Crystals of space group Pm-3m, calculated densities

Calculated densities of 12 crystals of space group Pm-3m (PW91, SIESTA 5.4.2). The mean atomic mass is not calculated but follows from the formula.

```
crystal,density (g/cm³),mean atomic mass (u)
Na3BrO,2.774,33
Ca3GeN,3.073,41
Ca3GeP,2.390,45
Sc3InB,4.214,52
Sc3SnB,4.365,53
Ca3GeAs,2.694,54
Sc3PbC,6.192,71
Ge,5.842,73
In,6.419,115
Sn,6.585,119
Sb,6.553,122
Bi,9.789,209
```

On the whole, the density is higher where the mean atomic mass is higher. Compared with Na3BrO, Ca3GeP has the higher mean atomic mass (45 u against 33 u), yet its density of 2.390 g/cm³ is lower than the 2.774 g/cm³ of Na3BrO. More room per atom makes Ca3GeP less dense than Na3BrO, although its atoms are heavier. The volumes per atom are 31.11 Å³ and 19.74 Å³. Likewise, Ca3GeAs has a higher mean atomic mass than Ca3GeN (54 u against 41 u), and its density (2.694 g/cm³) is nonetheless lower than that of Ca3GeN (3.073 g/cm³). The volume per atom of Ca3GeAs is 33.02 Å³, against 22.36 Å³ for Ca3GeN. This is why Ca3GeAs is less dense than Ca3GeN despite its heavier atoms. PW91 usually gives volumes slightly larger than measured, and so densities slightly too low.